### Table of density and density of states near the Fermi level for crystals that contain copper

Using VASP with vdW-DF-cx, density and density of states near the Fermi level were calculated for 17 crystals that contain copper. The table gives the results. No calculation lies behind the mean atomic mass. It is fixed by the composition in the formula.

| crystal | structure | mean atomic mass (u) | density (g/cm³) | DOS within 0.2 eV of the Fermi level (states/eV per atom) |
|---|---|---|---|---|
| CuPt | R-3m | 129 | 15.85 | 0.420 |
| CuAu | P4/mmm | 130 | 15.05 | 0.301 |
| Co3Ni3CuPt | P-4m2 | 76 | 11.31 | 1.182 |
| CuPd | R-3m | 85 | 10.67 | 0.473 |
| CuAg | R-3m | 86 | 9.93 | 0.284 |
| Cu4PdSn | F-43m | 80 | 9.74 | 0.481 |
| Cu3Sn | I4/mmm | 77 | 9.19 | 0.243 |
| InCu4Sn | F-43m | 81 | 8.98 | 0.234 |
| Cu3Ge | I4/mmm | 66 | 8.82 | 0.267 |
| In2Cu | I4/mcm | 98 | 8.37 | 0.384 |
| CuSn | R-3m | 91 | 8.22 | 0.361 |
| CrCuTe2 | P-3m1 | 93 | 7.40 | 0.309 |
| ScCu3 | I4/mmm | 59 | 7.09 | 0.468 |
| Ti3Cu2Mo | P-3m1 | 61 | 7.02 | 1.091 |
| Ti3Cu | Cu3Au type | 52 | 5.68 | 1.668 |
| AlCu | R-3m | 45 | 5.58 | 0.343 |
| Al2Cu | antifluorite | 39 | 4.11 | 0.282 |

Of all entries, Ti3Cu has the highest density of states near the Fermi level (1.668 states/eV per atom) and InCu4Sn the lowest (0.234 states/eV per atom). No clear relation between mean atomic mass and density of states near the Fermi level shows up in this table. For Co3Ni3CuPt the mean atomic mass is 76 u and for Cu3Sn it is 77 u, nearly equal. The density of states near the Fermi level, however, is 1.182 states/eV per atom for Co3Ni3CuPt and 0.243 states/eV per atom for Cu3Sn.